The table lists the density of states near the Fermi level, change in volume per atom and distance to the site's neighbours of 10 point defects in crystals that contain copper, calculated with PBEsol in VASP 6.6.1.

| crystal | crystal structure | defect | DOS within 0.4 eV of the Fermi level (states/eV per atom) | change in volume (%) | mean distance to neighbours (Å) |
|---|---|---|---|---|---|
| CuBiTeO | P4/nmm | Mn-doped, cell of 32 atoms | 0.17 | 1.1 | 2.76 |
| Ga2CuSiN4 | P-6m2 | Al-doped, cell of 32 atoms | 0.23 | 1.3 | 1.98 |
| SrCu2Sb2 | P4/nmm | 12.5% Cd | 0.29 | 0.2 | 2.70 |
| CuAg5Ge2 | Pmm2 | 25% Zn | 0.30 | -1.4 | 2.79 |
| TiNbAl5Cu | P4/mmm | Ta-doped, cell of 32 atoms | 0.70 | -0.1 | 2.83 |
| Cu2AgSn | Amm2 | 12.5% As | 0.28 | -0.3 | 2.81 |
| NiCu | WC type | 8.33% Co | 1.11 | -0.1 | 2.47 |
| Al5Cu | P-3m1 | Pb-doped, cell of 24 atoms | 0.39 | 4.4 | 2.89 |
| Al5CuAg4 | P-6m2 | 25% Cd | 0.30 | 4.2 | 3.02 |
| Al2NiCu | P4/mmm | 12.5% Pt | 0.24 | 1.6 | 2.56 |

The largest change in volume per atom belongs to Pb-doped Al5Cu at 4.4 %, the smallest change in volume per atom to CuAg5Ge2 with 25% Zn at -1.4 %. In this table, density of states near the Fermi level and change in volume per atom show no clear relation. Mean change in volume per atom: 2.5 % for the 4 crystals that contain aluminium, 0.1 % for the others.